The values in the table are computed ones: the density and volume per atom of 13 crystals that contain oxygen, from SevenNet-0 runs in SevenNet 0.13.0. The mean atomic mass in the table is not a result of the calculations but follows directly from the formula.

| crystal | structure | density (g/cm³) | mean atomic mass (u) | volume per atom (Å³) |
|---|---|---|---|---|
| TiRuBi2O6 | P4/mmm | 8.790 | 66 | 12.52 |
| Lu3YO6 | R3 | 8.046 | 71 | 14.65 |
| ZrHfNb2O8 | I-4 | 7.095 | 49 | 11.38 |
| BaSr2Sn3O9 | P4/mmm | 6.351 | 54 | 14.17 |
| Ba2TiSnO6 | Amm2 | 6.298 | 54 | 14.16 |
| TiGe2SnO8 | Cmmm | 5.703 | 37 | 10.67 |
| TiWO5 | Amm2 | 5.515 | 45 | 13.41 |
| LaSc2SbO6 | R32 | 5.501 | 45 | 13.48 |
| Mg5Cd2O7 | C2/m | 4.987 | 33 | 10.90 |
| NbSbO5 | Cmc2_1 | 4.765 | 42 | 14.67 |
| MgNb2O6 | P-42_1m | 4.681 | 34 | 12.07 |
| GeO2 | C222_1 | 3.418 | 35 | 16.94 |
| KLaSi2O6 | Pmn2_1 | 3.315 | 33 | 16.54 |

Crystals with a higher density tend to have a higher mean atomic mass as well, though this is not a strict rule. The tendency does not hold for Mg5Cd2O7 and GeO2. The density of Mg5Cd2O7 is higher, 4.987 g/cm³ compared with 3.418 g/cm³, but its mean atomic mass, 33 u, is lower than that of GeO2, 35 u. The atoms of GeO2 occupy 16.94 Å³ each on average, against 10.90 Å³ for Mg5Cd2O7. That extra room is enough to make GeO2 less dense, despite its heavier atoms. Among these crystals, KLaSi2O6 has the lowest density, 3.315 g/cm³, while TiRuBi2O6 has the highest density, 8.790 g/cm³.